# Films with (001) faces: minimum direct gap, ionisation energy and electron affinity

The table below lists the minimum direct gap, ionisation energy and electron affinity of 11 films with (001) faces, all calculated with PBE in CP2K 2026.2. Structural relaxation had been carried out beforehand with PBEsol, and these structures were used without change.

| crystal | crystal structure | film | minimum direct gap (eV) | ionisation energy (eV) | electron affinity (eV) |
|---|---|---|---|---|---|
| MgHf2O5(001) | Cmcm | 5.2 Å | 3.8 | 5.50 | 2.13 |
| Na3PS4(001) | – | 14 Å, S at the surface | 2.4 | 5.81 | 3.36 |
| NbAlO4(001) | C2/m | 12.3 Å | 3.4 | 6.92 | 3.62 |
| SiGeO4(001) | P-42_1m | 16.7 Å | 0.9 | 6.28 | 5.35 |
| SnF2(001) | P4_12_12 | 8.2 Å | 4.3 | 5.80 | 2.06 |
| MgTi2O5(001) | Cmcm | 5.0 Å | 3.1 | 5.99 | 3.25 |
| BiVO4(001) | I4_1/a | 11.6 Å | 2.1 | 7.19 | 5.09 |
| TiO2(001) | C2/m | 6.3 Å | 2.8 | 6.91 | 4.38 |
| ScAlO3(001) | Pnma | 4.9 Å | 3.4 | 6.29 | 2.91 |
| Sc2TaNbO8(001) | Immm | 6.8 Å | 3.4 | 7.01 | 3.88 |
| CsBSe3(001) | P2_1/c | 11.8 Å | 1.5 | 4.57 | 3.02 |

A higher ionisation energy generally goes along with a larger electron affinity in this set. Not every pair follows this pattern. Although NbAlO4(001) has a higher ionisation energy than SiGeO4(001), 6.92 eV versus 6.28 eV, its electron affinity of 3.62 eV is smaller than that of SiGeO4(001), which is 5.35 eV. The comparison of ScAlO3(001) with Na3PS4(001) gives a further case of this kind. With an ionisation energy of 6.29 eV, ScAlO3(001) lies above Na3PS4(001) at 5.81 eV, and still its electron affinity (2.91 eV) is smaller than that of Na3PS4(001) (3.36 eV). Of all entries, SiGeO4(001) shows the largest electron affinity and SnF2(001) the smallest. The crystals SiGeO4(001) and ScAlO3(001) have nearly the same ionisation energy, 6.28 eV and 6.29 eV, yet their electron affinities differ clearly, at 5.35 eV and 2.91 eV. For the 8 entries that contain oxygen, the mean electron affinity comes to 3.83 eV. The other entries average 2.81 eV.